**Formation energy and volume per atom of crystals of space group Pmmm**

Calculations with r2SCAN in VASP give the formation energy and volume per atom of 7 crystals of space group Pmmm, collected in the table below.

| crystal | formation energy (eV/atom) | volume per atom (Å³) |
|---|---|---|
| HfTiNb2Si4 | -0.39 | 15.87 |
| BaZrHfPbO6 | -3.24 | 14.42 |
| Ba2AuSbS4 | -1.10 | 28.90 |
| ZnCd2Br4F2 | -1.43 | 28.79 |
| Ti2NbVO8 | -3.05 | 10.72 |
| Ti3TaO8 | -3.25 | 10.85 |
| TaNb3O8 | -2.81 | 11.79 |

Looking at volume per atom alone, Ba2AuSbS4 leads with 28.90 Å³, and Ti2NbVO8 trails with 10.72 Å³. Where the formation energy is higher, the volume per atom is mostly larger too.

HfTiNb2Si4 and Ba2AuSbS4 go against this tendency. HfTiNb2Si4 has the higher formation energy (-0.39 eV/atom against -1.10 eV/atom), yet its volume per atom is smaller than that of Ba2AuSbS4: 15.87 Å³ compared with 28.90 Å³. Split the table in two. The 4 crystals that contain oxygen average 11.95 Å³ in volume per atom, the remainder 24.52 Å³.